Calculated Fermi velocity and density of states near the Fermi level for crystals of three elements

Below you will find 14 crystals of three elements. Their Fermi velocity and density of states near the Fermi level were calculated with PBEsol, and Elk 10.4.9 was the program used. For the geometry, the structures were taken as relaxed earlier with PBE. Only the mean atomic mass is not calculated here. It is simply derived from the formula of each crystal.

\begin{tabular}{lrrr}
\hline
crystal & mean Fermi velocity (×10⁵ m/s) & mean atomic mass (u) & DOS within 0.2 eV of the Fermi level (states/eV per atom) \\
\hline
YbPdBi (half-Heusler) & 1.178 & 162.82 & 2.2 \\
ZnSnSe2 (P4/mmm) & 5.564 & 85.51 & 0.5 \\
ZrTaC (P3m1) & 2.753 & 94.73 & 1.0 \\
TaNbC (P3m1) & 3.201 & 95.29 & 0.3 \\
HfTaC (P3m1) & 2.938 & 123.82 & 1.0 \\
TaNiSi (half-Heusler) & 3.719 & 89.24 & 0.7 \\
VNiSi (half-Heusler) & 1.331 & 45.91 & 1.4 \\
YAlAu (half-Heusler) & 2.022 & 104.29 & 1.5 \\
NiIrRu2 (P3m1) & 3.865 & 113.26 & 1.0 \\
DyPdBi (half-Heusler) & 0.547 & 159.30 & 2.9 \\
Ti2SiGe (Pmmm) & 3.448 & 49.11 & 0.6 \\
MgAlAu (half-Heusler) & 10.071 & 82.75 & 0.4 \\
MnBC (P-6m2) & 4.666 & 25.92 & 0.3 \\
NbNiSi (half-Heusler) & 3.062 & 59.89 & 1.0 \\
\hline
\end{tabular}

Among these crystals, MgAlAu has the highest Fermi velocity (10.071 ×10⁵ m/s). The lowest value, 0.547 ×10⁵ m/s, is found for DyPdBi. Next, compare density of states near the Fermi level and Fermi velocity. In this table, a higher density of states near the Fermi level usually goes along with a lower Fermi velocity. Not every pair follows it. Compare NiIrRu2 and TaNbC: the density of states near the Fermi level of NiIrRu2 is 1.0 states/eV per atom, that of TaNbC is 0.3 states/eV per atom, but for the Fermi velocity we find 3.865 ×10⁵ m/s for NiIrRu2 and 3.201 ×10⁵ m/s for TaNbC, so the Fermi velocity of NiIrRu2 is higher. Consider the series VNiSi 1.331 ×10⁵ m/s, NbNiSi 3.062 ×10⁵ m/s, TaNiSi 3.719 ×10⁵ m/s. From one crystal to the next, a single element is replaced by the one below it in the same group, and each time the Fermi velocity increases.